I calculated the mean nearest-neighbour distance, density and formation energy of 12 crystals of space group P-3m1 with SevenNet-0+D3(BJ), using SevenNet 0.13.0, and put the results in the table below. I didn't compute the mean atomic mass. It is simply worked out from the formula. Calculations of this kind don't tell you whether all of these crystals can actually be made, and some of them exist only on paper.

<table>
<tr><th>crystal</th><th>mean nearest-neighbour distance (Å)</th><th>density (g/cm³)</th><th>mean atomic mass (u)</th><th>formation energy (eV/atom)</th></tr>
<tr><td>LaYAl2O6</td><td>1.95</td><td>4.9</td><td>38</td><td>-3.25</td></tr>
<tr><td>Zr2TiVS8</td><td>2.48</td><td>3.8</td><td>45</td><td>-1.34</td></tr>
<tr><td>K3NaS2O8</td><td>1.81</td><td>2.7</td><td>24</td><td>-2.02</td></tr>
<tr><td>Hf3Se2S4</td><td>2.57</td><td>6.8</td><td>91</td><td>-1.59</td></tr>
<tr><td>K3NaSe2O8</td><td>1.94</td><td>3.1</td><td>30</td><td>-1.51</td></tr>
<tr><td>LuYAl2O6</td><td>1.93</td><td>6.0</td><td>41</td><td>-3.39</td></tr>
<tr><td>In2SeS</td><td>2.60</td><td>5.1</td><td>85</td><td>-0.55</td></tr>
<tr><td>Mg4H2O5</td><td>1.69</td><td>3.1</td><td>16</td><td>-2.39</td></tr>
<tr><td>LuGa2InO6</td><td>2.00</td><td>7.4</td><td>53</td><td>-2.36</td></tr>
<tr><td>K3NaTe2O8</td><td>2.05</td><td>3.5</td><td>37</td><td>-1.50</td></tr>
<tr><td>Ba3ZrTi2O9</td><td>2.18</td><td>6.1</td><td>50</td><td>-3.26</td></tr>
<tr><td>Ga2InBiO6</td><td>2.03</td><td>7.4</td><td>56</td><td>-1.68</td></tr>
</table>

I get the largest mean nearest-neighbour distance for In2SeS, 2.60 Å, and the smallest mean nearest-neighbour distance for Mg4H2O5, 1.69 Å. As a rough trend, the entries with a higher mean atomic mass also have a larger mean nearest-neighbour distance. It doesn't hold for every pair. For Ga2InBiO6 I get a mean atomic mass of 56 u and a mean nearest-neighbour distance of 2.03 Å, for Zr2TiVS8 a mean atomic mass of 45 u and a mean nearest-neighbour distance of 2.48 Å, so Ga2InBiO6 has the higher mean atomic mass but its mean nearest-neighbour distance is smaller. If you follow one element down its group, K3NaS2O8 1.81 Å, K3NaSe2O8 1.94 Å, K3NaTe2O8 2.05 Å, the mean nearest-neighbour distance goes up at each step.